## Linear thermal expansion coefficient at 300 K and basal-plane lattice thermal conductivity at 300 K for a set of crystals of space group R-3m

For 16 crystals of space group R-3m, the linear thermal expansion coefficient at 300 K and basal-plane lattice thermal conductivity at 300 K were calculated with PBEsol. The calculations were run in Quantum ESPRESSO, and the results are collected in the table below.

| crystal | linear thermal expansion at 300 K (×10⁻⁶/K) | basal-plane lattice thermal conductivity at 300 K (W/(m K)) |
|---|---|---|
| Ca2PBr | 20 | 3 |
| NaTlO2 | 17 | 6 |
| RbLaSe2 | 16 | 3 |
| RbTlO2 | 15 | 4 |
| KTlO2 | 15 | 5 |
| RbLaS2 | 15 | 4 |
| RbYS2 | 14 | 5 |
| KLaO2 | 14 | 6 |
| NaInO2 | 14 | 12 |
| NaScO2 | 13 | 15 |
| KYO2 | 12 | 11 |
| CaMgO2 | 12 | 14 |
| LaOF | 12 | 8 |
| NaRhO2 | 11 | 51 |
| NaCoO2 | 10 | 48 |
| SrHgO2 | 8 | 9 |

The basal-plane lattice thermal conductivity at 300 K and the linear thermal expansion coefficient at 300 K tend to move in opposite directions. The tendency does not hold for NaScO2 and SrHgO2. Of the two, NaScO2 has the higher basal-plane lattice thermal conductivity at 300 K, at 15 W/(m K) compared with 9 W/(m K). Its linear thermal expansion coefficient at 300 K, however, is larger: 13 ×10⁻⁶/K compared with 8 ×10⁻⁶/K. The mean linear thermal expansion coefficient at 300 K is 13 ×10⁻⁶/K for the 12 crystals that contain oxygen. It is 16 ×10⁻⁶/K for all other crystals in the table.